Here you find 10 sheets that contain bromine. For each of them, the band gap, ionisation energy and electron affinity were calculated with HSE06@PBE in GPAW, and the table shows the results. Note the two steps: the structures were relaxed with PBE+D3(BJ), and the properties were calculated afterwards with a different method.

```
crystal       form  band gap (eV)  ionisation energy (eV)  electron affinity (eV)
InBrO     2 layers          3.272                    7.96                     4.7
CdHgBr4   2 layers          3.124                    7.74                     4.6
Nb3Br8    2 layers          0.303                    4.31                     4.0
SbBr3     2 layers          3.082                    7.07                     4.0
HfBrN     2 layers          3.352                    6.81                     3.5
NbSeSBr2  2 layers          2.125                    5.47                     3.3
AuBr      3 layers          2.422                    5.75                     3.3
Mg2SnBr6  2 layers          3.593                    6.78                     3.2
MgBr2     4 layers          5.732                    8.08                     2.3
CaHBr     3 layers          5.484                    7.54                     2.1
```

- Of all crystals in the table, MgBr2 has the largest band gap (5.732 eV), and Nb3Br8 has the smallest band gap (0.303 eV).
- If you compare the band gap and the ionisation energy column, you will see that a larger band gap mostly goes with a higher ionisation energy.
- Not every pair fits. Take Mg2SnBr6 (band gap 3.593 eV, ionisation energy 6.78 eV) and CdHgBr4 (band gap 3.124 eV, ionisation energy 7.74 eV): Mg2SnBr6 has the larger band gap, yet its ionisation energy is lower.